Computed electron affinity and minimum direct gap of films that contain aluminium

Listed below are 14 films that contain aluminium together with their electron affinity and minimum direct gap. These quantities were computed with PBEsol+D3, and the calculations were run in SIESTA. The calculations rest on crystal structures obtained beforehand by relaxation with PBEsol.

| crystal | crystal structure | film | electron affinity (eV) | minimum direct gap (eV) |
|---|---|---|---|---|
| LiAlO2(001) | P4_12_12 | 14.1 Å | 2.51 | 3.9 |
| AlGa2As2P(11-20) | P3m1 | 5.9 Å | 4.94 | 0.5 |
| AlIn3P4(11-20) | P3m1 | 4.1 Å | 3.52 | 2.1 |
| AlGaAg2As2I2(100) | C2 | 15.3 Å | 4.19 | 0.9 |
| GaAlN2(11-20) | P3m1 | 9.4 Å | 3.43 | 2.4 |
| AlInO3(11-20) | R3c | 5.2 Å | 4.80 | 1.7 |
| Al2O3(11-20) | R-3c | 4.8 Å | 3.86 | 2.9 |
| Al3Ga2Sb4As(11-20) | R3m | 8.6 Å | 4.02 | 1.1 |
| AlB2N3(100) | I-4m2 | 6.8 Å | 4.01 | 1.4 |
| AlGaInSb3(100) | Imm2 | 8.9 Å | 3.84 | 0.7 |
| Al4GaP5(11-20) | R3m | 7.7 Å | 4.29 | 1.5 |
| NaLiAl2Se4(110) | C222_1 | 13.2 Å | 2.83 | 2.5 |
| LiAlS2(11-20) | P3m1 | 7.5 Å | 3.39 | 2.7 |
| Al5As4P(010) | Cm | 8.0 Å | 4.24 | 1.3 |

The largest minimum direct gap in the table belongs to LiAlO2(001), with 3.9 eV. The smallest minimum direct gap is that of AlGa2As2P(11-20), with 0.5 eV. The electron affinity and the minimum direct gap vary largely in opposite directions: a larger electron affinity usually coincides with a smaller minimum direct gap. A counterexample is provided by AlInO3(11-20) and AlGaInSb3(100). With an electron affinity of 4.80 eV, AlInO3(11-20) exceeds the 3.84 eV of AlGaInSb3(100) in this respect, yet its minimum direct gap is larger: 1.7 eV, as opposed to 0.7 eV for AlGaInSb3(100). On average, the minimum direct gap is 3.0 eV for the 3 crystals that contain lithium and 1.5 eV for the others. Al2O3(11-20) and AlGaInSb3(100) have nearly the same electron affinity, 3.86 eV and 3.84 eV, yet their minimum direct gaps differ clearly, at 2.9 eV and 0.7 eV.